Table of work function and surface energy for films that contain zirconium

For 13 films that contain zirconium, the table gives the work function and surface energy calculated with PBE in GPAW 26.7.0.

```
crystal,crystal structure,film,work function (eV),surface energy (J/m²)
ZrNbC2(11-20),R-3m,9.7 Å,3.47,3.1
ZrC(110),rock salt,6.7 Å,3.03,3.1
ZrPtSi(110),half-Heusler,4.3 Å,3.77,1.9
ZrSiC2(010),Pmc2_1,18.7 Å,3.34,1.8
ZrTaMo(010),Cmmm,20.8 Å,4.20,1.8
ZrTiGe2(11-20),P-6m2,7.9 Å,4.13,1.8
ZrHf(11-20),WC type,8.0 Å,3.12,1.8
Zr2Ni(101),I4/mcm,10.2 Å,3.53,1.8
ZrAl3(100),I4/mmm,10.0 Å,4.25,1.7
ZrGe(010),Pnma,7.9 Å,3.50,1.5
ZrGeTe(100),P4/nmm,5.8 Å,4.31,1.2
ZrTe(100),Pnma,3.7 Å,4.35,1.2
ZrMnInAu(110),P4mm,4.9 Å,4.18,0.9
```

Crystals with a higher surface energy mostly have a smaller work function. Compared with ZrGe(010), ZrTaMo(010) has the higher surface energy (1.8 J/m² against 1.5 J/m²), yet its work function, at 4.20 eV against 3.50 eV, is larger. Similarly, the surface energy of ZrPtSi(110) (1.9 J/m²) is higher than that of ZrSiC2(010) (1.8 J/m²), and yet the work function of ZrPtSi(110), 3.77 eV, is larger than the 3.34 eV of ZrSiC2(010). A mean work function of 3.28 eV is found for the 3 crystals that contain carbon, against 3.93 eV for the others.